The table lists ionisation energy, electron affinity and surface energy for 10 films that contain germanium. I calculated every value with LDA, running GPAW 26.7.0.

| crystal | crystal structure | film | ionisation energy (eV) | electron affinity (eV) | surface energy (J/m²) |
|---|---|---|---|---|---|
| Sc2GeTe3Se(010) | Imm2 | 8.6 Å | 4.6 | 4.42 | 0.461 |
| Si3GeSnC3(11-20) | P3m1 | 8.3 Å | 4.7 | 4.54 | 1.078 |
| Ge5Te4S(010) | Cm | 4.1 Å | 4.7 | 4.25 | 0.369 |
| Si2Ge5C(11-20) | P3m1 | 7.5 Å | 4.8 | 4.63 | 0.976 |
| ZnGeAs2(110) | I-42d | 7.9 Å | 5.1 | 4.79 | 0.808 |
| BeGeAs2(11-20) | R3m | 3.8 Å | 5.5 | 4.66 | 0.776 |
| SiGeSnN4(010) | P2_1/m | 4.7 Å | 6.0 | 5.93 | 2.321 |
| Si2GeN4(010) | P2_1/m | 7.4 Å | 6.0 | 5.02 | 2.849 |
| Cs2GeCl6(111) | Fm-3m | 22.8 Å | 6.7 | 4.74 | 0.130 |
| HfGeO4(100) | Cmmm | 9.7 Å | 7.9 | 7.22 | 1.322 |

In terms of ionisation energy, the range runs from 4.6 eV for Sc2GeTe3Se(010) up to 7.9 eV for HfGeO4(100). There is a tendency for a larger electron affinity to come with a higher ionisation energy.

Compare SiGeSnN4(010) with Cs2GeCl6(111). The electron affinity of SiGeSnN4(010) is larger (5.93 eV against 4.74 eV), and still its ionisation energy of 6.0 eV is lower than that of Cs2GeCl6(111), which is 6.7 eV. Although ZnGeAs2(110) and Cs2GeCl6(111) are nearly matched in electron affinity (4.79 eV and 4.74 eV), their ionisation energy is quite different, 5.1 eV for ZnGeAs2(110) and 6.7 eV for Cs2GeCl6(111).